Calculated Young's modulus and volume per atom for crystals of four elements

Using SevenNet with SevenNet-l3i5, I calculated the Young's modulus and volume per atom of 16 crystals of four elements, as listed below.

| crystal | structure | Young's modulus (GPa) | volume per atom (Å³) |
|---|---|---|---|
| GeCN2O | Cc | 210.1 | 10.016 |
| AlGaCu2O4 | P312 | 166.0 | 10.763 |
| ZrGeSn2O8 | Pm | 227.9 | 12.074 |
| MgMn2Ni4Si | R-3m | 89.0 | 12.148 |
| YScInN3 | I4mm | 228.2 | 13.242 |
| LaLuTa2O8 | P2 | 106.0 | 13.284 |
| AlInAg2O4 | P-1 | 107.6 | 13.304 |
| HfTiPb2O6 | Amm2 | 111.7 | 13.942 |
| HfNbPb2O6 | I4/m | 133.1 | 14.028 |
| SrPbS2O6 | Pm | 54.5 | 15.233 |
| Zn3CdSO3 | Pm | 71.5 | 15.541 |
| CaPd2AsP | P4mm | 60.7 | 18.367 |
| BaCoCuAs2 | I-4m2 | 48.6 | 20.613 |
| CuAgGeS3 | Cm | 50.5 | 20.755 |
| Al8Sb3AsP4 | R3m | 76.0 | 24.491 |
| ZnCdTeSe | Pmm2 | 43.9 | 29.583 |

The volume per atom ranged from 10.016 Å³ for GeCN2O up to 29.583 Å³ for ZnCdTeSe. The volume per atom and the Young's modulus tended to move in opposite directions: where the volume per atom was larger, the Young's modulus was mostly lower.

HfNbPb2O6 and MgMn2Ni4Si did not fit this. The volume per atom of HfNbPb2O6 was larger (14.028 Å³ against 12.148 Å³), but its Young's modulus was higher, 133.1 GPa against 89.0 GPa. The comparison of YScInN3 with AlGaCu2O4 was one more case that did not follow the trend. The volume per atom was larger for YScInN3, at 13.242 Å³ compared with 10.763 Å³ for AlGaCu2O4, yet the Young's modulus of YScInN3 was higher, at 228.2 GPa compared with 166.0 GPa. Averaged over the 9 crystals that contain oxygen, the volume per atom was 13.132 Å³. For the others the mean was 19.886 Å³. With almost equal volume per atom, 13.242 Å³ for YScInN3 and 13.284 Å³ for LaLuTa2O8, the two still differed clearly in Young's modulus, 228.2 GPa against 106.0 GPa. The calculations did not establish that every crystal here can be made. Several are known only on paper.